Calculated values of maximum atomic spin moment and work function for films with (110) faces

Here we gather the calculated maximum atomic spin moment and work function of 6 films with (110) faces. Every value was obtained with PW91 using SIESTA 5.4.2. It should be kept in mind that the geometries come from a prior relaxation with PBE.

\begin{tabular}{lrrrr}
\hline
crystal & crystal structure & film & max. spin moment of an atom (μB) & work function (eV) \\
\hline
HfCo(110) & CsCl type & 4.5 Å & 0.0 & 3.5 \\
MnCoNi2(110) & Pmmm & 8.3 Å & 3.9 & 4.4 \\
Mn2AlGa(110) & Pmmm & 6.5 Å & 3.1 & 4.4 \\
MnAlAu2(110) & Heusler & 6.8 Å & 4.4 & 4.4 \\
FeCoPd2(110) & Pmmm & 4.4 Å & 3.3 & 4.8 \\
Mn2NiAg(110) & P4/mmm & 8.1 Å & 4.2 & 4.0 \\
\hline
\end{tabular}

Of all the crystals in the table, MnAlAu2(110) has the largest maximum atomic spin moment, at 4.4 μB, whereas HfCo(110) has the smallest maximum atomic spin moment, at 0.0 μB. No clear trend emerges when the work function is set against the maximum atomic spin moment for the crystals listed here. The 3 crystals that contain cobalt have a mean maximum atomic spin moment of 2.4 μB, compared with 3.9 μB for the remaining ones.